### Crystals of four elements and their minimum optical phonon frequency, volume per atom and elastic constant C44

Below are 15 crystals of four elements. The columns give their minimum optical phonon frequency, volume per atom and elastic constant C44. These values come from PET-OMat-S calculations in UPET. The mean atomic mass is a property of the formula. The calculations do not produce it.

```
crystal,structure,mean atomic mass (u),min. optical phonon at Γ (cm⁻¹),volume per atom (Å³),C44 (GPa)
ScAlGa2N4,P-4m2,33,128,12.171,84
Sc6SiSnB,P-6,47,81,20.147,59
V2IrRuO6,R3,49,173,10.703,136
MgZnGa2Ge2,P3m1,62,60,19.650,16
Sc4MnZnSe8,F-43m,67,65,24.536,28
Al3In4As4P3,R3m,67,31,25.559,29
InCo3NiCu3,P-6m2,68,67,12.455,44
Ti2Nb2Cu5Ag,P4mm,71,47,14.927,40
AlCu5AgSn,R3m,71,52,14.487,23
AlCo4Ni2Pt,R-3m,72,84,11.797,39
HfTaNbC3,I4mm,81,136,11.686,149
LaCeFe2Ge2,P4mm,89,83,20.149,7
MgCuBiBr,P4/mmm,94,-63,24.627,11
Hf3Al2W3C4,P3m1,99,47,13.570,149
InAgAu2Sb,P3m1,148,52,23.238,18
```

The volume per atom mostly falls as the elastic constant C44 grows. A few crystals may break this pattern. Al3In4As4P3 and MgZnGa2Ge2 go against this tendency. Al3In4As4P3 has the higher elastic constant C44, 29 GPa against 16 GPa. Yet its volume per atom is larger, 25.559 Å³ against 19.650 Å³.

In the phonon table, imaginary frequencies appear with a minus sign. Where one appears, the structure is not stable in this form.